### A comparison of band gap and mean nearest-neighbour distance across crystals that contain tellurium

The band gap and mean nearest-neighbour distance of 8 crystals that contain tellurium are given in the table below. None of these values is measured: each was calculated with PBE in ABINIT.

```
crystal     structure  band gap (eV)  mean nearest-neighbour distance (Å)
BaSrTeO        P4/mmm           1.29                               3.0934
Cd3SnTe4       P4/mmm           0.00                               3.0477
CdTe      zinc blende           0.58                               2.8670
Pb4TeSe3        Pm-3m           0.31                               3.1577
MgHgTeSe          R3m           0.20                               2.7214
BeTe         wurtzite           2.25                               2.4500
OsTe2            Pa-3           0.00                               2.6864
HgZnTe2         P-4m2           0.00                               2.7420
```

The band gap and the mean nearest-neighbour distance do not appear to be related in any obvious way here.